For a first look at films with (11-20) faces, the table shows the mean nearest-neighbour distance and surface energy of 20 of them, as calculated with PET-OMat-S in UPET.

\begin{tabular}{lrrrr}
\hline
crystal & crystal structure & film & mean nearest-neighbour distance (Å) & surface energy (J/m²) \\
\hline
B2PN(11-20) & P3m1 & 8.6 Å & 1.632 & -0.1 \\
GaInSe3(11-20) & R3c & 6.8 Å & 2.481 & 0.1 \\
Mg2AsI(11-20) & R3m & 4.5 Å & 2.584 & 0.2 \\
Cd5SeS4(11-20) & R3m & 6.3 Å & 2.524 & 0.4 \\
ZnBeS2(11-20) & R3m & 5.4 Å & 2.114 & 0.4 \\
CuGeAsSe(11-20) & R3m & 5.9 Å & 2.403 & 0.5 \\
Li3GaIn(11-20) & R3m & 11.5 Å & 2.736 & 0.6 \\
ZnCdO2(11-20) & R3m & 5.0 Å & 1.975 & 0.7 \\
LaCuO2(11-20) & R-3m & 9.6 Å & 1.940 & 0.7 \\
Ni2BiAs(11-20) & P-6m2 & 5.7 Å & 2.465 & 0.8 \\
Sc2Al(11-20) & P6\_3/mmc & 4.9 Å & 2.881 & 1.1 \\
VN(11-20) & wurtzite & 4.5 Å & 1.873 & 1.2 \\
AuPd(11-20) & WC type & 4.2 Å & 2.719 & 1.2 \\
Ti2Al3Co3(11-20) & R3m & 5.5 Å & 2.464 & 1.4 \\
NbAl(11-20) & WC type & 8.8 Å & 2.773 & 1.7 \\
TaSiC2(11-20) & P3m1 & 9.7 Å & 1.919 & 1.8 \\
TaP(11-20) & WC type & 11.5 Å & 2.512 & 2.4 \\
FeCoNi(11-20) & P3m1 & 4.9 Å & 2.382 & 2.4 \\
NbVC2(11-20) & P-6m2 & 4.5 Å & 1.879 & 2.9 \\
MoC(11-20) & WC type & 7.3 Å & 2.110 & 3.5 \\
\hline
\end{tabular}

Of all the crystals in the table, MoC(11-20) has the highest surface energy, 3.5 J/m², and B2PN(11-20) has the lowest, −0.1 J/m². If you compare the surface energy with the mean nearest-neighbour distance, no clear pattern shows up in this table. The 3 crystals that contain carbon have a mean surface energy of 2.7 J/m². For the others, the mean is 0.9 J/m².